We look at 6 crystals that contain manganese. The table gives their effective electron mass, magnetocrystalline anisotropy energy and volume per atom. The values were calculated in VASP 6.6.1 with PBEsol.

```
crystal     structure  electron mass (mₑ)  magnetic anisotropy, positive for an easy axis (meV/atom)  volume per atom (Å³)
SrMnSO6          P312                 1.2                                                      0.014                  11.6
SrMnF6           R-3m                 4.6                                                     −0.009                  12.3
SrMnSeO6         P312                 0.8                                                      0.010                  12.5
La2MnCdO6         R-3                 1.8                                                      0.011                  12.7
BaSrMn2F12       R-3m                 4.6                                                     −0.009                  12.9
BaMnF6           R-3m                 4.3                                                     −0.009                  13.5
```

The mean magnetocrystalline anisotropy energy is 0.012 meV/atom for the 3 crystals that contain oxygen. For the others it is −0.009 meV/atom. There is a trend. A larger effective electron mass tends to go with a lower magnetocrystalline anisotropy energy. The trend fails for SrMnSO6 and SrMnSeO6. Their effective electron mass values are 1.2 mₑ and 0.8 mₑ. Their magnetocrystalline anisotropy energy values are 0.014 meV/atom and 0.010 meV/atom. The magnetocrystalline anisotropy energy of SrMnSO6 is higher, although its effective electron mass is larger.